The table summarizes SevenNet-l3i5+D3(BJ) results from SevenNet for the shear modulus, elastic constant C13 and elastic constant C33 of 10 crystals that contain oxygen.

| crystal | structure | shear modulus (GPa) | C13 (GPa) | C33 (GPa) |
|---|---|---|---|---|
| MgSnO2 | I4mm | 21.3 | 25 | 89.2 |
| LiCd5O3F5 | R3m | 19.3 | 52 | 92.8 |
| Y3SbO6 | R3 | 40.2 | 63 | 103.8 |
| Ba2SrNb2O8 | R-3m | 14.2 | 65 | 188.5 |
| LiAsO2 | R-3m | 44.5 | 101 | 190.5 |
| Ba2TaAlO6 | P4/mmm | 101.8 | 103 | 210.4 |
| AlGa2InO6 | P-3m1 | 68.6 | 121 | 301.2 |
| MgSiO3 | R3c | 124.5 | 122 | 346.2 |
| ScGa2InO6 | P-3m1 | 75.5 | 129 | 265.6 |
| NbInGe2O8 | I-4m2 | 69.0 | 136 | 402.1 |

There is a general trend for the elastic constant C13 to be higher where the shear modulus is higher. MgSnO2 does not fit this tendency: its shear modulus is higher than that of Ba2SrNb2O8 (21.3 GPa against 14.2 GPa), yet its elastic constant C13 is lower (25 GPa against 65 GPa). We see a further exception when comparing Ba2TaAlO6 with NbInGe2O8. The shear modulus is higher for Ba2TaAlO6 than for NbInGe2O8 (101.8 GPa and 69.0 GPa), whereas the elastic constant C13 of Ba2TaAlO6, 103 GPa, is lower than the 136 GPa of NbInGe2O8.